# Table of calculated minimum direct gap and volume per atom for crystals that contain tantalum

The table below lists the minimum direct gap and volume per atom of 12 crystals that contain tantalum, calculated with LDA in SIESTA 5.4.2.

```
crystal     structure  minimum direct gap (eV)  volume per atom (Å³)
NaTaSe3           R3c                     0.64                 23.16
TaNbO5           I4mm                     1.11                 18.48
Ta2PdBr3N3         Cm                     0.81                 17.28
TaPb2BiO6        Pmm2                     1.36                 16.17
TaNbO5           Pmm2                     2.34                 13.53
LiTaO3           Cmcm                     3.68                 13.34
Sr2TaInO6       Fm-3m                     4.36                 13.26
TaV2SbO10          Pm                     1.56                 12.67
Ca2YTaF12        C222                     4.44                 12.36
Na3TaNb2O9       Amm2                     2.32                 12.06
LiTaO3            R3c                     3.73                 10.18
Li5TaO5          C2/m                     3.81                  9.35
```

The volume per atom ranges from 9.35 Å³ for Li5TaO5 to 23.16 Å³ for NaTaSe3. In general, the volume per atom is smaller where the minimum direct gap is larger, with some exceptions. One departure from the trend concerns Sr2TaInO6 and Na3TaNb2O9. With a minimum direct gap of 4.36 eV, Sr2TaInO6 lies above Na3TaNb2O9 at 2.32 eV, but its volume per atom, 13.26 Å³, is larger than that of Na3TaNb2O9, 12.06 Å³. The 3 crystals that contain lithium have a mean volume per atom of 10.96 Å³, compared with 15.44 Å³ for the remaining ones.

Calculations with LDA commonly produce slightly reduced volumes and, as a consequence, slightly high densities.